**Calculated shortest interatomic distance and minimum direct gap for crystals of three elements**

Here are 15 crystals of three elements, each with its shortest interatomic distance and minimum direct gap as calculated by PBEsol. The calculations were run in the unnamed code.

| crystal | structure | shortest distance (Å) | minimum direct gap (eV) |
|---|---|---|---|
| RbVN2 | I-42d | 1.79 | 0.79 |
| CdIn2Se4 | P-42m | 2.61 | 0.89 |
| LiCoO2 | P6_3mc | 1.91 | 1.04 |
| PbTiO3 | cubic perovskite | 1.96 | 1.57 |
| BaTiO3 | cubic perovskite | 1.99 | 1.89 |
| RbMnF3 | cubic perovskite | 2.11 | 2.03 |
| SrTiO3 | cubic perovskite | 1.95 | 2.19 |
| BiVO4 | I4_1/a | 1.72 | 2.20 |
| RbGeBr3 | P2_1/m | 2.48 | 3.01 |
| SrZrO3 | P4mm | 2.00 | 3.64 |
| LaAlO3 | R-3c | 1.90 | 3.97 |
| AlTlF4 | P4/mmm | 1.78 | 4.28 |
| TaAlO4 | C2/m | 1.81 | 4.46 |
| CsCaBr3 | cubic perovskite | 2.82 | 4.65 |
| KZnF3 | cubic perovskite | 2.03 | 5.52 |

The shortest interatomic distance ranges from 1.72 Å for BiVO4 up to 2.82 Å for CsCaBr3. Knowing the shortest interatomic distance of a crystal here tells us little about its minimum direct gap.

The 8 crystals that contain oxygen have a mean shortest interatomic distance of 1.91 Å, while the rest average 2.23 Å. Compare RbVN2 and TaAlO4. Their shortest interatomic distance hardly differs, at 1.79 Å and 1.81 Å, while their minimum direct gap is clearly apart, at 0.79 eV and 4.46 eV.